Computed values of bulk modulus, elastic constant C13 and volume per atom for crystals of two elements

For this report, the bulk modulus, elastic constant C13 and volume per atom of 6 crystals of two elements were calculated with SevenNet-0 using SevenNet, and the results are collected in the following table.

| crystal | structure | bulk modulus (GPa) | C13 (GPa) | volume per atom (Å³) |
|---|---|---|---|---|
| Ta5C6 | P6_3/mcm | 255.7 | 192.4 | 12.1 |
| MoP | WC type | 233.7 | 222.1 | 14.6 |
| WSi2 | I4/mmm | 217.3 | 180.2 | 13.7 |
| MnIr | P4/mmm | 214.3 | 163.8 | 13.0 |
| AlAs | wurtzite | 67.4 | 38.5 | 23.6 |
| Na2Zn | I4/mcm | 19.8 | 15.4 | 26.9 |

The two ends of the range of volume per atom are Na2Zn, with the largest volume per atom of 26.9 Å³, and Ta5C6, with the smallest volume per atom of 12.1 Å³. There is a tendency in the table for a higher bulk modulus to go together with a smaller volume per atom, even if not every crystal fits it. MoP does not follow this trend, however: its bulk modulus is higher than that of MnIr (233.7 GPa against 214.3 GPa), yet its volume per atom, 14.6 Å³, is larger than the 13.0 Å³ of MnIr.